My calculations with MACE-MPA-0 in MACE 0.3.16 gave the volumes per atom of the 10 crystals of space group P4/mmm that contain tungsten shown in the table. The mean atomic mass follows from the formula of each crystal and was not obtained from the calculations. Calculations like these do not show whether all of these crystals can actually be made, and some of them exist only on paper.

| crystal | volume per atom (Å³) | mean atomic mass (u) |
|---|---|---|
| TaNb2WC4 | 11.120 | 74.83 |
| AlCo2W | 12.287 | 82.17 |
| NbW3C4 | 10.774 | 86.56 |
| VWGe4 | 15.152 | 87.55 |
| TaWSi2Ge2 | 14.833 | 94.37 |
| NbWGe4 | 15.983 | 94.54 |
| TaWC2 | 10.800 | 97.20 |
| TaWGe4 | 15.983 | 109.22 |
| Ti2TaAlW4 | 16.049 | 129.88 |
| NbW | 17.140 | 138.37 |

As far as I can see, the mean atomic mass tends to be higher where the volume per atom is larger, with some exceptions. An example that breaks the pattern is VWGe4 compared with TaWC2. Its volume per atom (15.152 Å³) is larger than that of TaWC2 (10.800 Å³), and still its mean atomic mass (87.55 u) is lower than the 97.20 u of TaWC2.

Averaged over the 3 crystals that contain carbon, the volume per atom is 10.898 Å³. For the remaining crystals the average is 15.347 Å³. Although the volume per atom of NbWGe4 (15.983 Å³) hardly differs from that of Ti2TaAlW4 (16.049 Å³), the mean atomic mass is 94.54 u in one case and 129.88 u in the other.